## Films with (11-20) faces: computed electron affinity, band gap and surface energy

Collected here are the electron affinity, band gap and surface energy of 15 films with (11-20) faces, as obtained from PBEsol calculations in GPAW 26.7.0.

| crystal | crystal structure | film | electron affinity (eV) | band gap (eV) | surface energy (J/m²) |
|---|---|---|---|---|---|
| B2CS(11-20) | R3m | 8.7 Å | 4.225 | 0.533 | 1.2 |
| MgZnO2(11-20) | R3m | 8.1 Å | 3.625 | 1.928 | 1.2 |
| LuZnCuAs2(11-20) | P3m1 | 6.0 Å | 4.091 | 0.196 | 1.0 |
| Al2AsP(11-20) | P3m1 | 3.9 Å | 3.819 | 2.042 | 0.7 |
| GaAs(11-20) | wurtzite | 6.0 Å | 4.525 | 0.819 | 0.6 |
| CaZn2Sb2(11-20) | P-3m1 | 6.6 Å | 3.653 | 0.390 | 0.6 |
| Al2PN(11-20) | P3m1 | 6.9 Å | 3.833 | 1.480 | 0.5 |
| SnPbTeS(11-20) | R3m | 6.5 Å | 4.070 | 0.337 | 0.4 |
| AlGaBi2(11-20) | P3m1 | 8.9 Å | 3.860 | 0.629 | 0.4 |
| AlInSbAs(11-20) | R3m | 3.9 Å | 3.990 | 0.945 | 0.4 |
| BeCdSeS(11-20) | R3m | 3.9 Å | 3.503 | 2.788 | 0.3 |
| Cd2TeSe(11-20) | R3m | 6.7 Å | 3.985 | 1.427 | 0.3 |
| CdHgS2(11-20) | P3m1 | 4.1 Å | 4.013 | 1.886 | 0.3 |
| ZnCdTe2(11-20) | R3m | 4.4 Å | 3.252 | 2.157 | 0.2 |
| CdPbTeSe(11-20) | P3m1 | 11.6 Å | 3.710 | 1.134 | 0.2 |

Among these crystals, the largest electron affinity belongs to GaAs(11-20) (4.525 eV) and the smallest electron affinity to ZnCdTe2(11-20) (3.252 eV). On the whole, a larger electron affinity goes with a smaller band gap in this table. For CdHgS2(11-20) and CaZn2Sb2(11-20) the tendency does not hold. With 4.013 eV, the electron affinity of CdHgS2(11-20) is larger than the 3.653 eV of CaZn2Sb2(11-20), yet its band gap, 1.886 eV, is larger than 0.390 eV. Close in electron affinity (3.625 eV and 3.653 eV), the crystals MgZnO2(11-20) and CaZn2Sb2(11-20) are far apart in band gap, at 1.928 eV and 0.390 eV.